### Computed values of bulk modulus, estimated Vickers hardness, elastic constant C11 and longitudinal speed of sound for crystals of four elements

The table lists the bulk modulus, estimated Vickers hardness, elastic constant C11 and longitudinal speed of sound of 6 crystals of four elements, calculated with MACE-MPA-0 in MACE.

```
crystal      structure  bulk modulus (GPa)  estimated Vickers hardness (GPa)  C11 (GPa)  longitudinal speed of sound (km/s)
AlGaIn2Sb4       P-4m2               45.36                                 3       79.0                               3.763
Al5As2P2N          R3m               90.77                                 3      105.3                               6.263
Si2Ge2SnC         P3m1               82.33                                 5      138.1                               5.272
Al3Ga5As4P4        R3m               79.70                                 6      141.6                               5.757
GaB2PN2          I-4m2              168.37                                14      312.5                               8.164
Al3GaInN5          R3m              173.81                                14      320.6                               7.911
```

The highest elastic constant C11 in the table belongs to Al3GaInN5, the lowest elastic constant C11 to AlGaIn2Sb4. In most cases, where the estimated Vickers hardness is higher, the elastic constant C11 is higher too. The 3 crystals that contain nitrogen have a mean elastic constant C11 of 246.1 GPa, the others one of 119.6 GPa.